The table below lists the band gap and lattice parameter a of 6 crystals of space group P-3m1 that contain nitrogen, which I calculated with AM05 in Quantum ESPRESSO.

| crystal | band gap (eV) | a (Å) |
|---|---|---|
| Sc2InN3 | 1.0 | 3.22 |
| Sc2GaN3 | 0.7 | 3.13 |
| Sc2AlN3 | 0.3 | 3.08 |
| HfTaN2 | 0.0 | 2.98 |
| TiTaN2 | 0.0 | 2.90 |
| TaNbN2 | 0.0 | 2.90 |

I find a rise in lattice parameter a at each step of Sc2AlN3 3.08 Å, Sc2GaN3 3.13 Å, Sc2InN3 3.22 Å, where one element is replaced by the one below it in the group. Broadly, I see lattice parameter a and band gap rising and falling together here, in the sense that a larger lattice parameter a tends to come with a larger band gap.

With AM05, calculated band gaps tend to come out smaller than measured ones.